Computed formation energy, mean nearest-neighbour distance and density across crystals that contain titanium

For 18 crystals that contain titanium, the formation energy, mean nearest-neighbour distance and density were calculated with RPBE using SIESTA, and the table gives the results.

| crystal | structure | formation energy (eV/atom) | mean nearest-neighbour distance (Å) | density (g/cm³) |
|---|---|---|---|---|
| HfTi2SnO8 | Imm2 | -2.6138 | 1.9939 | 5.992 |
| TiCrN | P3m1 | -0.8674 | 2.0112 | 5.646 |
| ZrTi7N4 | Amm2 | -1.3060 | 2.0969 | 5.054 |
| Ti2VW2N5 | I4mm | -0.8959 | 2.1079 | 9.762 |
| Ti2Ta2VN5 | I4mm | -1.3298 | 2.1168 | 9.440 |
| TiN | rock salt | -1.7649 | 2.1383 | 5.255 |
| HfTiVN3 | P3m1 | -1.5015 | 2.1558 | 8.600 |
| HfTiCN | P4/mmm | -1.3290 | 2.2199 | 9.175 |
| Zr2HfTi2N5 | Immm | -1.7256 | 2.2227 | 7.687 |
| Zr3HfTiN5 | Imm2 | -1.7439 | 2.2504 | 7.999 |
| Zr2TiTaN4 | P4/mmm | -1.5250 | 2.2519 | 8.489 |
| HfTiC2 | P4/mmm | -0.8864 | 2.2653 | 8.877 |
| HfTiCo4Si4 | Cmmm | -0.6357 | 2.3735 | 7.110 |
| TiNiSi2 | Pmmn | -0.4612 | 2.4133 | 4.914 |
| TiCoSi | P-62m | -0.7533 | 2.4370 | 5.610 |
| Ti3TaSi8 | Pmm2 | -0.4564 | 2.5266 | 5.146 |
| ZrTi3Si4 | Pm | -0.7769 | 2.5330 | 4.502 |
| TiTaAl6 | Cmmm | -0.3647 | 2.7248 | 5.047 |

The formation energy ranges from -2.6138 eV/atom for HfTi2SnO8 to -0.3647 eV/atom for TiTaAl6. Where the formation energy is higher, the mean nearest-neighbour distance is usually larger too. Compare TiCrN with Zr3HfTiN5: the formation energy is -0.8674 eV/atom against -1.7439 eV/atom, while the mean nearest-neighbour distance is 2.0112 Å against 2.2504 Å, so TiCrN has the smaller mean nearest-neighbour distance despite the higher formation energy. Another case runs against the trend. ZrTi7N4 has a higher formation energy than Zr2HfTi2N5, -1.3060 eV/atom against -1.7256 eV/atom, but its mean nearest-neighbour distance of 2.0969 Å is smaller than the 2.2227 Å of Zr2HfTi2N5. The 5 crystals that contain silicon have a mean formation energy of -0.6167 eV/atom, the others one of -1.3734 eV/atom.

Not all of these crystals are necessarily makeable, and calculations like these cannot tell. Some exist only on paper.